Point defects in crystals that contain selenium: maximum gap near the Fermi level and defect formation energy

Logged here are 20 point defects in crystals that contain selenium with their maximum gap near the Fermi level and defect formation energy, computed at the PBE level using VASP 6.6.1.

```
crystal      crystal structure                                                                         defect  max. gap near the Fermi level (eV)  defect formation energy (eV)
Zn4TeSeS2                  R3m                                      S vacancy (site 2 of 2), cell of 31 atoms                                 0.5                           3.4
Zn5Se2S3                    Cm                               S-on-Se antisite (site 2 of 2), cell of 30 atoms                                 1.4                          -0.2
Sc4Te3Se3                    –                       Te-on-Se antisite (6-fold site), sheet, cell of 20 atoms                                 0.6                           0.8
Zn2SeS                   P-4m2                                                   Se vacancy, cell of 31 atoms                                 1.7                           3.3
ZnCdTeSe                   R3m                                                   Te vacancy, cell of 27 atoms                                 1.1                           2.7
Pt4Se7S                      –                       Pt-on-Se antisite (site 1 of 5), sheet, cell of 24 atoms                                 1.2                           2.0
GeSb2Te2Se2                  –                                     Sb-on-Ge antisite, sheet, cell of 28 atoms                                 0.7                           0.3
ZnSe               zinc blende                                              Se interstitial, cell of 33 atoms                                 0.9                           2.3
Ga2Se2S                     P1                                      S vacancy (site 2 of 2), cell of 29 atoms                                 1.3                           2.6
CuBiSeO                 P4/nmm                                                   Cu vacancy, cell of 31 atoms                                 0.4                           0.1
NaCrSe2                   R-3m                                                   Cr vacancy, cell of 27 atoms                                 0.6                           2.9
Sb4Te5Se                     –             Se-on-Sb antisite (next to 1 Se and 5 Te), sheet, cell of 20 atoms                                 0.4                           1.0
Bi3SbTe4SeS                  –             Sb-on-Bi antisite (next to 1 Se and 5 Te), sheet, cell of 20 atoms                                 0.8                           0.2
Ga2SeS                       –                                      S-on-Se antisite, sheet, cell of 32 atoms                                 2.0                          -0.1
Mg2SeS                    R-3m                                                   Mg vacancy, cell of 27 atoms                                 2.2                           4.2
Cd4SeS3                   P3m1                                     Cd vacancy (site 1 of 4), cell of 31 atoms                                 1.0                           3.7
Sn4Se3S5                   R3m                               Se-on-S antisite (site 3 of 3), cell of 24 atoms                                 0.6                           0.0
Cd3SeS2                   P3m1                                             S-on-Se antisite, cell of 24 atoms                                 0.7                          -0.1
Cd5Se2S3                   R3m                                      S vacancy (site 2 of 3), cell of 29 atoms                                 0.9                           2.7
Zn3SeS2                     Cm  S-on-Se antisite, +1.2% biaxial strain in the (11-20) plane, cell of 24 atoms                                 1.4                          -0.2
```

As far as this table goes, knowing the defect formation energy of a crystal tells one little about its maximum gap near the Fermi level. Taking only the 13 crystals that contain sulfur gives a mean maximum gap near the Fermi level of 1.2 eV. The rest of the table gives 0.7 eV.

The energies listed are for neutral defects, referenced to the pure elements for the atoms added or removed.